Calculated values of minimum direct gaps are reported here for 10 crystals of space group C2/c. They were obtained with VASP 6.6.1 at the SCAN level. Structural relaxation had been carried out with r2SCAN before the present calculations. The mean atomic mass listed in the table is not a calculated quantity but follows directly from the chemical formula.

```
crystal    mean atomic mass (u)  minimum direct gap (eV)
Al2SiO5                   20.26                      6.8
Al2Ge2O7                  28.29                      4.2
MgSi2SnO6                 29.52                      3.7
ZnSi2SnO6                 33.63                      3.7
CdSi2SnO6                 38.33                      3.5
NaSbO2                    44.19                      1.7
KSbS2                     56.24                      1.8
Ta2O5                     63.13                      3.7
Cu2PbO2                   73.26                      0.9
Hf2N2O                    80.20                      2.5
```

As a rule, though not in every case, the minimum direct gap is smaller for crystals whose mean atomic mass is higher. A comparison of Ta2O5 and CdSi2SnO6 runs against this tendency. Ta2O5 has the higher mean atomic mass of the two (63.13 u against 38.33 u), while its minimum direct gap (3.7 eV) is larger than that of CdSi2SnO6 (3.5 eV).

The same departure from the trend is seen for Hf2N2O and NaSbO2: the mean atomic mass is higher for Hf2N2O (80.20 u) than for NaSbO2 (44.19 u), but the minimum direct gap of Hf2N2O (2.5 eV) is larger than that of NaSbO2 (1.7 eV). The 4 crystals that contain silicon have a mean minimum direct gap of 4.4 eV, compared with 2.5 eV for the remainder.